The following table gathers calculated density and volume per atom for 8 crystals of space group P6/mmm. The calculations were performed in VASP 6.6.1 at the PBE level.

| crystal | density (g/cm³) | volume per atom (Å³) |
|---|---|---|
| NbW2 | 14.79 | 17.24 |
| CoSn | 8.62 | 17.12 |
| PdGe5 | 6.43 | 20.20 |
| NdMo | 6.37 | 31.32 |
| Ga3PN2 | 5.68 | 13.06 |
| ZrGa2S2 | 4.91 | 19.96 |
| Al2B2As | 3.31 | 15.10 |
| Ca3TiN | 1.84 | 32.86 |

One looks in vain here for a systematic link between the density and the volume per atom. The density of a crystal is its mean atomic mass divided by its volume per atom. With the mass in u and the volume in Å³, the quotient is multiplied by 1.6605 to give g/cm³. A similar density does not guarantee a similar volume per atom: PdGe5 (6.43 g/cm³) and NdMo (6.37 g/cm³) have volumes per atom of 20.20 Å³ and 31.32 Å³ respectively. The volume per atom is largest for Ca3TiN, with 32.86 Å³, and smallest for Ga3PN2, with 13.06 Å³.